Each row of the table below is one of 10 films with (100) faces. The columns give the mean nearest-neighbour distance and surface energy, which we calculated with EAM in LAMMPS 22 Jul 2025.

| crystal | crystal structure | film | mean nearest-neighbour distance (Å) | surface energy (J/m²) |
|---|---|---|---|---|
| Al4Ag3(100) | C2/m | 17.2 Å | 2.83 | 1.061 |
| Ag8Au(100) | I4/mmm | 4.3 Å | 2.78 | 1.077 |
| TaWMo(100) | Fmm2 | 8.0 Å | 2.73 | 2.616 |
| W2Mo(100) | C2/m | 4.8 Å | 2.73 | 2.681 |
| Pt3W(100) | I4/mmm | 5.9 Å | 2.72 | 2.149 |
| NiCu2(100) | C2/m | 11.4 Å | 2.51 | 2.594 |
| FeNi3(100) | I4/mmm | 3.5 Å | 2.48 | 1.816 |
| FeCo(100) | Cmmm | 9.7 Å | 2.44 | 2.002 |
| Al2CoNi(100) | I4/mmm | 6.1 Å | 2.43 | 2.378 |
| FeNi(100) | P4/nmm | 3.7 Å | 2.43 | 2.010 |

In this set of crystals, the surface energy told us little about the mean nearest-neighbour distance. We saw no clear pattern between them.